Here we look at 9 point defects in crystals that contain cobalt. For each one, LDA calculations in the unnamed code gave the defect formation energy, maximum atomic spin moment and maximum shift of a host atom shown in the table.

| crystal | crystal structure | defect | defect formation energy (eV) | max. spin moment of an atom (μB) | max. shift of a host atom (Å) |
|---|---|---|---|---|---|
| Co2P | I4/mmm | P vacancy, +1.5% biaxial strain in the (001) plane, cell of 23 atoms | 4.60 | 0.30 | 0.0 |
| Ti4Co7Ge6 | Im-3m | Co-on-Ti antisite, cell of 34 atoms | 2.39 | 0.84 | 0.1 |
| Fe3CoB2 | Fmm2 | Fe vacancy (next to 4 B, 3 Co and 8 Fe), +1.6% biaxial strain in the (010) plane, cell of 23 atoms | 2.44 | 1.63 | 0.1 |
| Co | fcc | Co vacancy, cell of 26 atoms | 2.13 | 1.67 | 0.0 |
| CoO | R-3m | O interstitial, cell of 29 atoms | 0.68 | 2.12 | 0.7 |
| FeCoNi | Imm2 | B interstitial, cell of 28 atoms | 0.11 | 2.14 | 0.2 |
| Fe3CoNiPt | P3m1 | Co-on-Fe antisite (next to 3 Co, 6 Fe, 3 Ni and 2 Pt), cell of 36 atoms | -0.07 | 2.53 | 0.0 |
| Fe2Co3Ni3 | P-4m2 | O interstitial, cell of 33 atoms | -0.34 | 2.53 | 0.2 |
| MnCoNi3Pt3 | P-4m2 | C interstitial, cell of 33 atoms | 0.85 | 2.85 | 0.1 |

Crystals with a larger maximum atomic spin moment mostly have a lower defect formation energy. One pair that goes against it is the C interstitial in MnCoNi3Pt3 (maximum atomic spin moment 2.85 μB, defect formation energy 0.85 eV) and the B interstitial in FeCoNi (maximum atomic spin moment 2.14 μB, defect formation energy 0.11 eV). The C interstitial in MnCoNi3Pt3 has the larger maximum atomic spin moment, yet its defect formation energy is higher.